This table holds calculated mean nearest-neighbour distance and formation energy for 15 crystals of space group P422. The calculations were done in VASP at the PBEsol level.

| crystal | mean nearest-neighbour distance (Å) | formation energy (eV/atom) |
|---|---|---|
| ZrHfTi2O8 | 1.92 | −3.36 |
| ZrHfTi2S8 | 2.38 | −1.24 |
| ZrHfTa2S8 | 2.42 | −1.01 |
| ZrHfTi2Se8 | 2.51 | −0.95 |
| ZrHfGe2S8 | 2.34 | −0.86 |
| Hf8AlGe3 | 2.74 | −0.62 |
| Nb8AlNi2Si | 2.55 | −0.28 |
| TiWTe8 | 2.82 | −0.22 |
| Nb8Ni2SiSb | 2.55 | −0.22 |
| TiAl8NiCu2 | 2.51 | −0.17 |
| Zn2Al8NiCu | 2.50 | −0.16 |
| CoNiW8Si2 | 2.48 | −0.15 |
| LiAuRh2Pb8 | 2.91 | −0.09 |
| In8NiCuAg2 | 2.78 | −0.05 |
| WGeTe8 | 2.84 | 0.11 |

The formation energy ranges from −3.36 eV/atom for ZrHfTi2O8 to 0.11 eV/atom for WGeTe8. There is a tendency for the formation energy to be higher when the mean nearest-neighbour distance is larger. One exception is Hf8AlGe3. Its mean nearest-neighbour distance is larger than that of CoNiW8Si2 (2.74 Å against 2.48 Å), and still its formation energy, at −0.62 eV/atom, is lower than that of CoNiW8Si2, at −0.15 eV/atom.